For 17 crystals of two elements, the Fermi velocity and density of states near the Fermi level were computed at the PBEsol+SOC level with Elk. The results are collected in the table. The geometries used here had been relaxed with PBE. Mean atomic masses are obtained from the formulas alone and were not calculated.

```json
[
  {"crystal": "TaW2 (Fmmm)", "mean Fermi velocity (×10⁵ m/s)": 7.5, "DOS within 0.2 eV of the Fermi level (states/eV per atom)": 0.44, "mean atomic mass (u)": 182.9},
  {"crystal": "W2Mo (Fmmm)", "mean Fermi velocity (×10⁵ m/s)": 7.0, "DOS within 0.2 eV of the Fermi level (states/eV per atom)": 0.51, "mean atomic mass (u)": 154.5},
  {"crystal": "YbTe (rock salt)", "mean Fermi velocity (×10⁵ m/s)": 1.0, "DOS within 0.2 eV of the Fermi level (states/eV per atom)": 1.03, "mean atomic mass (u)": 150.3},
  {"crystal": "GePb (zinc blende)", "mean Fermi velocity (×10⁵ m/s)": 8.0, "DOS within 0.2 eV of the Fermi level (states/eV per atom)": 0.18, "mean atomic mass (u)": 139.9},
  {"crystal": "AlW (P4/mmm)", "mean Fermi velocity (×10⁵ m/s)": 7.3, "DOS within 0.2 eV of the Fermi level (states/eV per atom)": 0.57, "mean atomic mass (u)": 105.4},
  {"crystal": "WC (WC type)", "mean Fermi velocity (×10⁵ m/s)": 4.7, "DOS within 0.2 eV of the Fermi level (states/eV per atom)": 0.16, "mean atomic mass (u)": 97.9},
  {"crystal": "CdCu (CsCl type)", "mean Fermi velocity (×10⁵ m/s)": 13.8, "DOS within 0.2 eV of the Fermi level (states/eV per atom)": 0.27, "mean atomic mass (u)": 88.0},
  {"crystal": "LaS (rock salt)", "mean Fermi velocity (×10⁵ m/s)": 6.7, "DOS within 0.2 eV of the Fermi level (states/eV per atom)": 0.59, "mean atomic mass (u)": 85.5},
  {"crystal": "FeRh (CsCl type)", "mean Fermi velocity (×10⁵ m/s)": 2.9, "DOS within 0.2 eV of the Fermi level (states/eV per atom)": 1.02, "mean atomic mass (u)": 79.4},
  {"crystal": "TiAg (P4/nmm)", "mean Fermi velocity (×10⁵ m/s)": 3.7, "DOS within 0.2 eV of the Fermi level (states/eV per atom)": 0.61, "mean atomic mass (u)": 77.9},
  {"crystal": "InS (rock salt)", "mean Fermi velocity (×10⁵ m/s)": 7.5, "DOS within 0.2 eV of the Fermi level (states/eV per atom)": 0.51, "mean atomic mass (u)": 73.4},
  {"crystal": "GaAs (rock salt)", "mean Fermi velocity (×10⁵ m/s)": 9.3, "DOS within 0.2 eV of the Fermi level (states/eV per atom)": 0.54, "mean atomic mass (u)": 72.3},
  {"crystal": "WS3 (ReO3 type)", "mean Fermi velocity (×10⁵ m/s)": 5.2, "DOS within 0.2 eV of the Fermi level (states/eV per atom)": 0.66, "mean atomic mass (u)": 70.0},
  {"crystal": "ZnCu (CsCl type)", "mean Fermi velocity (×10⁵ m/s)": 13.3, "DOS within 0.2 eV of the Fermi level (states/eV per atom)": 0.25, "mean atomic mass (u)": 64.5},
  {"crystal": "TiCu (P4/nmm)", "mean Fermi velocity (×10⁵ m/s)": 3.6, "DOS within 0.2 eV of the Fermi level (states/eV per atom)": 0.62, "mean atomic mass (u)": 55.7},
  {"crystal": "YAl3 (Cu3Au type)", "mean Fermi velocity (×10⁵ m/s)": 7.4, "DOS within 0.2 eV of the Fermi level (states/eV per atom)": 0.34, "mean atomic mass (u)": 42.5},
  {"crystal": "TiAl (P4/mmm)", "mean Fermi velocity (×10⁵ m/s)": 3.7, "DOS within 0.2 eV of the Fermi level (states/eV per atom)": 0.91, "mean atomic mass (u)": 37.4}
]
```

Among the crystals listed, CdCu has the highest Fermi velocity, at 13.8 ×10⁵ m/s, and YbTe the lowest, at 1.0 ×10⁵ m/s. The Fermi velocity is mostly lower where the density of states near the Fermi level is higher. Against this trend, the Fermi velocity of GaAs (9.3 ×10⁵ m/s) is higher than that of WC (4.7 ×10⁵ m/s), even though the density of states near the Fermi level of GaAs (0.54 states/eV per atom) is higher than that of WC (0.16 states/eV per atom). The mean Fermi velocity amounts to 10.2 ×10⁵ m/s among the 3 crystals that contain copper and to 5.9 ×10⁵ m/s among the rest.